# Calculated minimum direct gap, effective electron mass, formation energy and mean nearest-neighbour distance of crystals that contain oxygen

This table gives the minimum direct gap, effective electron mass, formation energy and mean nearest-neighbour distance of 7 crystals that contain oxygen. The figures were calculated, using RPBE within the unnamed code.

| crystal | minimum direct gap (eV) | electron mass (mₑ) | formation energy (eV/atom) | mean nearest-neighbour distance (Å) |
|---|---|---|---|---|
| KSc2TaO6 (P4mm) | 1.750 | 3.2 | −2.677 | 2.0780 |
| Li8Te3O (Pm-3m) | 1.769 | 0.4 | −1.044 | 2.4702 |
| KLa2TaO6 (P4mm) | 2.408 | 0.5 | −2.777 | 2.2199 |
| BaCaHfTiO6 (F-43m) | 2.479 | 0.7 | −2.968 | 2.1833 |
| BaHfTiSnO6 (F-43m) | 2.503 | 0.8 | −2.555 | 2.1941 |
| Li8Se3O (Pm-3m) | 2.530 | 0.4 | −1.239 | 2.3690 |
| Li8S3O (Pm-3m) | 3.130 | 0.5 | −1.332 | 2.3013 |

As a general trend, a crystal with a larger mean nearest-neighbour distance tends to have a smaller effective electron mass. The trend does not hold for BaHfTiSnO6 and BaCaHfTiO6. Although the mean nearest-neighbour distance of BaHfTiSnO6 is larger (2.1941 Å against 2.1833 Å), its effective electron mass of 0.8 mₑ is larger than the 0.7 mₑ of BaCaHfTiO6.